## Fermi velocity and density across crystals that contain gold

We report Fermi velocity and density of 9 crystals that contain gold, all computed with AM05 using VASP.

| crystal | structure | mean Fermi velocity (×10⁵ m/s) | density (g/cm³) |
|---|---|---|---|
| AgAu | P4/mmm | 12.021 | 15.1 |
| AgAu2 | I4/mmm | 11.900 | 16.4 |
| AgAu | Pmmn | 11.353 | 15.1 |
| Au2Pd | I4/mmm | 9.197 | 17.1 |
| Au3Pd | Cu3Au type | 9.123 | 17.8 |
| MnAu2 | I4/mmm | 7.924 | 15.6 |
| MgAuSb | half-Heusler | 7.013 | 8.5 |
| AuPt | R-3m | 6.345 | 20.6 |
| ThAu | Cmcm | 3.324 | 14.2 |

The density ranges from 8.5 g/cm³ for MgAuSb to 20.6 g/cm³ for AuPt. Here the Fermi velocity does not follow the density in any evident way.